**Crystals that contain iron: degree of spin polarisation near the Fermi level, maximum atomic spin moment and transverse speed of sound**

Here are degree of spin polarisation near the Fermi level, maximum atomic spin moment and transverse speed of sound for 8 crystals that contain iron. The calculations used PBEsol and were carried out in the unnamed code.

| crystal | structure | degree of spin polarisation (%) | max. spin moment of an atom (μB) | transverse speed of sound (km/s) |
|---|---|---|---|---|
| Fe3Si | Pm-3n | 0.55 | 2.032 | 3.73 |
| Fe6Ge2C | P-62m | 59.28 | 2.192 | 3.08 |
| Fe3As | Pm-3n | 32.84 | 2.277 | 3.09 |
| Fe3Au | Cu3Au type | 66.38 | 2.533 | 2.59 |
| Fe2CoGe | F-43m | 30.27 | 2.661 | 3.10 |
| FeCo3Ge | Cmcm | 32.90 | 2.691 | 3.13 |
| Fe2RuSn | F-43m | 45.81 | 2.864 | 2.63 |
| Ba2Fe2Se2OF2 | I4/mmm | 55.32 | 3.289 | 2.39 |

The transverse speed of sound ranges from 2.39 km/s for Ba2Fe2Se2OF2 to 3.73 km/s for Fe3Si. Where the degree of spin polarisation near the Fermi level is higher, the transverse speed of sound is usually lower. Compare Fe6Ge2C with Fe2RuSn. The degree of spin polarisation near the Fermi level of Fe6Ge2C, 59.28 %, is higher than the 45.81 % of Fe2RuSn. The transverse speed of sound of Fe6Ge2C, 3.08 km/s, is higher than the 2.63 km/s of Fe2RuSn. This goes against the tendency.